### Crystals that contain selenium: densities of states near the Fermi level

For 9 crystals that contain selenium, densities of states near the Fermi level were computed at the r2SCAN level with VASP, as listed below. Structures were relaxed beforehand with LDA. Unlike the other columns, mean atomic mass follows directly from the formula.

```
crystal,structure,DOS within 0.2 eV of the Fermi level (states/eV per atom),mean atomic mass (u)
TaPbSe2,P-6m2,0.34,136.52
Hg2SnTeSe2,I4/mmm,0.27,134.24
GaGeSbSe4,I-4m2,0.25,82.86
MnSe,rock salt,0.36,66.95
CaMoSe2Cl,I-4m2,0.54,65.88
Mg4As2Se,P4/mmm,0.39,46.58
NaTiSeS,Pmm2,0.29,45.47
Mg4P2Se,P4/mmm,0.40,34.02
Li2SeO,P6_3mc,0.17,27.21
```

CaMoSe2Cl has the highest density of states near the Fermi level in the table, 0.54 states/eV per atom, and Li2SeO the lowest, 0.17 states/eV per atom. Density of states near the Fermi level and mean atomic mass look unrelated across these entries.